**Calculated band gaps for crystals that contain tungsten**

The table lists the band gaps of 12 crystals that contain tungsten, calculated with PBE+U in GPAW. The crystal structures had been relaxed with PBEsol before these calculations. The column of mean atomic mass is determined by the formula, not by the calculations.

| crystal | structure | mean atomic mass (u) | band gap (eV) |
|---|---|---|---|
| WO2 | rutile | 72 | 0.000 |
| TaWO4 | P-42_1m | 71 | 0.000 |
| Ba2CuWO6 | Fm-3m | 62 | 0.000 |
| Cu2PtWO6 | R-3 | 60 | 0.216 |
| WSnO5 | Pmc2_1 | 55 | 1.830 |
| AlCuW2O8 | P2 | 49 | 1.129 |
| AlCuW2O8 | C2/c | 49 | 1.306 |
| Co2WSnO7 | Cm | 48 | 1.494 |
| WMoO6 | P4mm | 47 | 0.192 |
| NiCu2WO6 | R3 | 47 | 0.000 |
| VWO5 | Pmc2_1 | 45 | 0.000 |
| CrW2MoO12 | Amm2 | 44 | 0.352 |

Across these crystals, the mean atomic mass does not follow the band gap in any clear way.